The table lists the formation energy, lattice parameter a and Fermi velocity of 9 crystals of the NiAs type, all calculated with SCAN in VASP 6.6.1.

```
crystal  formation energy (eV/atom)  a (Å)  mean Fermi velocity (×10⁵ m/s)
CuPt                           0.30  3.800                             2.9
NiS                           -0.35  3.405                             3.5
VS                            -0.98  3.162                             3.5
NbS                           -1.00  3.300                             5.3
TaS                           -0.71  3.224                             6.3
InBi                           0.03  4.283                             8.4
SbS                            0.10  3.619                             9.0
CuSn                          -0.02  4.117                            11.8
SiGe                           0.45  3.743                            12.0
```

As the formation energy grows, the lattice parameter a tends to grow with it, though not in every case. An exception appears between SiGe (formation energy 0.45 eV/atom, lattice parameter a 3.743 Å) and InBi (formation energy 0.03 eV/atom, lattice parameter a 4.283 Å). The formation energy is higher for SiGe, but its lattice parameter a is smaller. The mean lattice parameter a is 3.342 Å for the 5 crystals that contain sulfur and 3.986 Å for the remaining ones.